### Calculated substitution energy and change in volume per atom of zirconium-doped crystals

This table holds calculated substitution energy and change in volume per atom for 12 zirconium-doped crystals, obtained with MACE-MPA-0 in MACE 0.3.16.

| crystal | crystal structure | defect | substitution energy (eV) | change in volume (%) |
|---|---|---|---|---|
| TiCdAg2O4 | P-3m1 | Zr-doped, cell of 32 atoms | -0.739 | 2.79 |
| TiAl3 | Cu3Au type | Zr-doped, cell of 32 atoms | -0.229 | 1.40 |
| TaSi2 | P6_422 | Zr-doped, cell of 27 atoms | 0.107 | 1.21 |
| Ti3Ta3Al2C4 | P3m1 | Zr-doped, cell of 48 atoms | 0.312 | 1.03 |
| HfO2 | P4_2/nmc | Zr-doped, cell of 24 atoms | 0.603 | 0.71 |
| Hf4CN2 | I-4m2 | Zr-doped, cell of 35 atoms | 0.058 | 0.26 |
| HfMoC2 | P-3m1 | Zr-doped, cell of 36 atoms | 0.352 | 0.19 |
| SnSiO4 | Cmmm | Zr-doped, +2% biaxial strain in the (001) plane, cell of 24 atoms | -4.625 | 0.13 |
| ScNi2 | cubic Laves | Zr-doped, cell of 24 atoms | 0.199 | 0.13 |
| ScInN2 | R-3m | Zr-doped, +1.6% biaxial strain in the (0001) plane, cell of 28 atoms | -3.871 | -0.08 |
| LaAl2BiO6 | R32 | Zr-doped, cell of 40 atoms | -3.857 | -1.14 |
| LaY2ScO6 | R3 | Zr-doped, cell of 30 atoms | 0.468 | -1.65 |

In this set, the change in volume per atom did not follow the substitution energy in any recognisable pattern. The lowest substitution energy in the table belonged to Zr-doped SnSiO4 (-4.625 eV), the highest to Zr-doped HfO2 (0.603 eV).

The defects were neutral, and their energies were for atoms exchanged with the pure elements.